The following table presents the minimum direct gaps of 11 crystals that contain niobium, as calculated with PBEsol using GPAW 26.7.0. The calculations rest on crystal structures obtained beforehand by relaxation with LDA. The mean atomic mass requires no calculation of the crystal, since it is fixed by the chemical formula.

| crystal | mean atomic mass (u) | minimum direct gap (eV) |
|---|---|---|
| ScNbCo2Bi2 (R3m) | 112.3 | 1.147 |
| ScNbCo2Sb2 (R3m) | 83.2 | 1.218 |
| NbInPb2O6 (P4/mmm) | 71.8 | 1.596 |
| Hf2NbIrO8 (Cmm2) | 64.2 | 0.618 |
| LuNbO4 (P-4m2) | 55.3 | 1.872 |
| TaNbO5 (Pm) | 50.6 | 2.461 |
| Ta2NbVO10 (Pm) | 47.6 | 1.224 |
| Li2NbBiO6 (R-3) | 41.2 | 1.947 |
| Li2TaNbO6 (R-3) | 38.4 | 3.023 |
| LiNbO3 (R3c) | 29.6 | 3.281 |
| LiNbO3 (R-3c) | 29.6 | 2.674 |

The minimum direct gap ranges from 0.618 eV for Hf2NbIrO8 to 3.281 eV for LiNbO3 (R3c). In general, the mean atomic mass tends to be lower where the minimum direct gap is larger. One deviation concerns ScNbCo2Sb2 and Hf2NbIrO8. The minimum direct gap is larger for ScNbCo2Sb2, at 1.218 eV against 0.618 eV, but the mean atomic mass of ScNbCo2Sb2, 83.2 u, is higher than that of Hf2NbIrO8, 64.2 u. Although the minimum direct gap of ScNbCo2Sb2 (1.218 eV) is close to that of Ta2NbVO10 (1.224 eV), the two crystals differ markedly in mean atomic mass: 83.2 u against 47.6 u.